# Computed values of band gap, ionisation energy and electron affinity for films that contain phosphorus

The table lists the band gap, ionisation energy and electron affinity of 15 films that contain phosphorus, as calculated with HSE06@PBE in GPAW 26.7.0. The geometries used here had been relaxed with PBEsol.

| crystal | crystal structure | film | band gap (eV) | ionisation energy (eV) | electron affinity (eV) |
|---|---|---|---|---|---|
| Cd4BiPCl2(11-20) | – | 9 Å, Bi at the surface | 1.4 | 5.13 | 3.8 |
| Hg2P3Cl(001) | C2/c | 11.2 Å | 0.6 | 5.41 | 4.9 |
| Ga3As2P(100) | I-4m2 | 7.9 Å | 1.7 | 5.43 | 3.8 |
| AlInAsP(11-20) | R3m | 12.2 Å | 1.6 | 5.49 | 3.8 |
| GaIn4AsP4(010) | Cm | 6.2 Å | 1.1 | 5.57 | 4.5 |
| Al3SbAsP(010) | Cm | 6.1 Å | 0.8 | 5.66 | 4.9 |
| Ga2InP3(100) | I-4m2 | 3.9 Å | 2.3 | 5.74 | 3.4 |
| Ga3AsP2(110) | Cmc2_1 | 7.6 Å | 2.3 | 5.79 | 3.5 |
| Ga2AsP(11-20) | R3m | 3.9 Å | 2.4 | 5.79 | 3.4 |
| Al2In3As2P3(010) | Cm | 4.1 Å | 2.5 | 5.88 | 3.4 |
| AlGaInP3(11-20) | P3m1 | 7.9 Å | 2.0 | 5.89 | 3.9 |
| Al2AsP(11-20) | R3m | 13.8 Å | 1.6 | 5.90 | 4.3 |
| Si6P2N4O3(010) | – | 8 Å, P at the surface | 2.4 | 5.94 | 3.5 |
| GaInP2(11-20) | P3m1 | 4.0 Å | 2.6 | 6.14 | 3.5 |
| B4PN3(010) | Cm | 6.8 Å | 3.2 | 6.22 | 3.0 |

Crystals with a higher ionisation energy tend to have a larger band gap as well. Against this trend, the band gap of Al2AsP(11-20) (1.6 eV) is smaller than that of Ga2InP3(100) (2.3 eV), even though the ionisation energy of Al2AsP(11-20) (5.90 eV) is higher than that of Ga2InP3(100) (5.74 eV). Of all entries, the ionisation energy is highest for B4PN3(010) (6.22 eV) and lowest for Cd4BiPCl2(11-20) (5.13 eV).